Volume per atom, elastic constant C13 and bulk modulus across crystals that contain carbon

Using PET-OMAD-S as implemented in UPET, we obtain the volume per atom, elastic constant C13 and bulk modulus of 13 crystals that contain carbon, shown in the table.

```
crystal      structure  volume per atom (Å³)  C13 (GPa)  bulk modulus (GPa)
ZnB12C2           R-3m                  7.71      −24.6               198.0
NbSiGeC           P3m1                 16.12       46.5               122.2
Cd3Sn3B2C2       P-6m2                 17.49       54.5                86.8
Si7PbC8            R3m                 11.20       62.8               193.8
TiNbAlC          P-6m2                 13.92       81.9               146.1
V2SiC           P4/mmm                 11.44       88.5               198.9
Zr2Si4Ge3C3       P3m1                 17.41       97.4               106.2
ZrTaC2          P4/mmm                 11.70       97.6               261.8
Zr2HfC2N          P3m1                 12.27      138.4               229.8
Ta2VMoC2          P3m1                 12.53      147.8               238.2
HfWSiC             R3m                 13.98      153.2               185.5
Zr2TaC2N          P3m1                 11.82      163.1               243.6
HfTi4CN4           R3m                  9.85      168.6               251.6
```

The volume per atom and the bulk modulus run in opposite directions, with a larger volume per atom generally going with a lower bulk modulus. ZrTaC2 departs from this trend: its volume per atom is larger than that of ZnB12C2 (11.70 Å³ against 7.71 Å³), yet its bulk modulus is higher (261.8 GPa against 198.0 GPa). Ta2VMoC2 also departs from the trend. It has the larger volume per atom (12.53 Å³ against 11.20 Å³ for Si7PbC8), yet its bulk modulus is higher (238.2 GPa against 193.8 GPa). Calculations of this kind do not show whether all of these crystals can be made, and some of them exist only on paper.